Computed values for crystals of space group I-4: formation energy and volume per atom

The following table gives calculated values for 17 crystals of space group I-4: the formation energy and volume per atom, obtained with PBEsol in VASP. The mean atomic mass in the table is fixed by the formula of each crystal, so no calculation is needed for it.

```
crystal     mean atomic mass (u)  formation energy (eV/atom)  volume per atom (Å³)
YHf2TaO8                    62.9                     -3.4629                  11.3
SrZrHfPbO6                  66.1                     -3.0336                  13.7
BaSrCaReS6                  64.4                     -1.2412                  23.3
MgAlGaSe4                   62.4                     -0.8533                  25.0
Al2CuAgS4                   44.2                     -0.7900                  19.3
LiZnPSe4                    59.9                     -0.4802                  24.2
TiHg2Se4                   109.3                     -0.4528                  26.6
AlGaAu2Se4                 100.8                     -0.3619                  24.0
Ga4InAs5                    76.8                     -0.2857                  23.7
AlAgSiTe4                   96.2                     -0.1852                  29.6
InAgAuBSe4                  93.3                     -0.1531                  22.7
CaMgPb2P4                   75.3                     -0.1232                  28.3
HfSi4GeP8                   43.7                     -0.0902                  18.1
YGaAg2H8                    31.9                      0.0035                  10.0
YInAg2H8                    35.6                      0.0501                  10.4
V4Ge5Sn                     68.6                      0.1453                  17.7
Pb9C                       187.7                      0.4278                  30.2
```

Of the crystals in the table, Pb9C has the largest volume per atom (30.2 Å³) and YGaAg2H8 has the smallest volume per atom (10.0 Å³). The volume per atom mostly follows the mean atomic mass: crystals with a higher mean atomic mass generally show a larger volume per atom. Compare InAgAuBSe4 with MgAlGaSe4: the mean atomic mass is higher for InAgAuBSe4 (93.3 u) than for MgAlGaSe4 (62.4 u), while the volume per atom of InAgAuBSe4 (22.7 Å³) is smaller than that of MgAlGaSe4 (25.0 Å³). This is an exception to the tendency. Although YHf2TaO8 and MgAlGaSe4 are nearly equal in mean atomic mass, 62.9 u against 62.4 u, they differ clearly in volume per atom, 11.3 Å³ against 25.0 Å³.